For 10 films with (110) faces, the table gives mean nearest-neighbour distance and net spin moment per atom. Everything in it was computed with PBE in Quantum ESPRESSO.

```
crystal        crystal structure    film  mean nearest-neighbour distance (Å)  net moment per atom (μB)
ZrTiCu2(110)              P4/mmm   6.7 Å                                2.632                     0.225
Fe3Ni2(110)               I4/mmm   7.1 Å                                2.473                     1.938
Fe(110)                      bcc   4.0 Å                                2.424                     2.658
V2Mn2O7(110)                C2/m   5.1 Å                                1.791                     0.909
MnNiAs(110)         half-Heusler  10.0 Å                                2.401                     1.334
FeNi(110)                 P4/mmm   8.9 Å                                2.482                     1.724
MnAl2Cu(110)              P4/mmm   8.0 Å                                2.567                     0.687
MnPtSb(110)         half-Heusler   6.6 Å                                2.639                     1.349
FeCo(110)              CsCl type   8.0 Å                                2.417                     2.276
CrCoIrPb(110)              F-43m   4.5 Å                                2.380                     0.179
```

Comparing the mean nearest-neighbour distance with the net spin moment per atom across the table, there is no clear pattern. With 2.632 Å and 2.639 Å, ZrTiCu2(110) and MnPtSb(110) are almost level in mean nearest-neighbour distance. Their net spin moment per atom is another matter: 0.225 μB against 1.349 μB.